The table lists the distance to the site's neighbours and change in volume per atom of 13 point defects in crystals that contain gallium. We calculate all values with MACE-MPA-0 in MACE.

| crystal | crystal structure | defect | mean distance to neighbours (Å) | change in volume (%) |
|---|---|---|---|---|
| Ga2O3 | R-3c | 12.5% Ge | 1.9725 | 1.11 |
| Ga2AsP | R3m | C-doped, cell of 32 atoms | 2.0763 | −3.29 |
| Sc3GaN4 | R-3m | Co-doped, cell of 32 atoms | 2.1290 | −0.84 |
| Al3GaIn2N6 | P3m1 | Cd-doped, cell of 48 atoms | 2.1844 | 1.30 |
| AlGaCu2O4 | C2/m | Cd-doped, +2.4% biaxial strain in the (10-10) plane, cell of 32 atoms | 2.2006 | 3.77 |
| La2AlGaO6 | R-3 | Hg-doped, cell of 40 atoms | 2.2540 | 4.13 |
| AlGa3P2N2 | P3m1 | Pb-doped, cell of 32 atoms | 2.3562 | 4.30 |
| Ga2InAs2P | P3m1 | 25% Si | 2.4192 | −1.13 |
| GaCuSe2 | I-42d | 12.5% Mo | 2.4700 | 0.30 |
| AlGaIn4P6 | P3m1 | As-doped, cell of 36 atoms | 2.5298 | 0.57 |
| GaAlP2 | P-4m2 | Se-doped, cell of 32 atoms | 2.5505 | 0.66 |
| MnGa | P4/mmm | 12.5% Mo, +1.5% biaxial strain in the (001) plane | 2.7225 | 2.16 |
| ZrGa2 | Cmmm | 4.17% Zn | 2.9106 | −0.22 |

Across the table, the change in volume per atom gives no clear indication of the distance to the site's neighbours. The largest distance to the site's neighbours belongs to ZrGa2 with 4.17% Zn (2.9106 Å) and the smallest distance to the site's neighbours to Ga2O3 with 12.5% Ge (1.9725 Å).